### Computed band gaps for crystals of space group I4/mmm

Using GPAW 26.7.0 at the HSE06@PBE level, the band gaps were worked out for 9 crystals of space group I4/mmm, as the table shows. The atomic positions and cells came from an earlier relaxation with PBE. The column of mean atomic masses derived from the formulas, not from the calculations.

\begin{tabular}{lrr}
\hline
crystal & band gap (eV) & mean atomic mass (u) \\
\hline
CsRb3Br2Cl2 & 5.563 & 77.50 \\
Zn2SiO4 & 3.006 & 31.83 \\
SrC2 & 2.918 & 37.21 \\
MgC2 & 2.904 & 16.11 \\
BaC2 & 2.820 & 53.78 \\
Cd3Br4F2 & 2.783 & 77.20 \\
Cd2SnF6 & 2.749 & 50.84 \\
CaC2 & 2.666 & 21.37 \\
Cd2SiO4 & 1.941 & 45.27 \\
\hline
\end{tabular}

The band gap ranged from 1.941 eV for Cd2SiO4 to 5.563 eV for CsRb3Br2Cl2. Across these crystals, the band gap and the mean atomic mass appeared to vary independently. The band gap hardly separated Cd3Br4F2 from Cd2SnF6 (2.783 eV against 2.749 eV). The mean atomic mass did, at 77.20 u against 50.84 u. Down the group, the band gap followed no single direction, as the series MgC2 2.904 eV, CaC2 2.666 eV, SrC2 2.918 eV, BaC2 2.820 eV shows.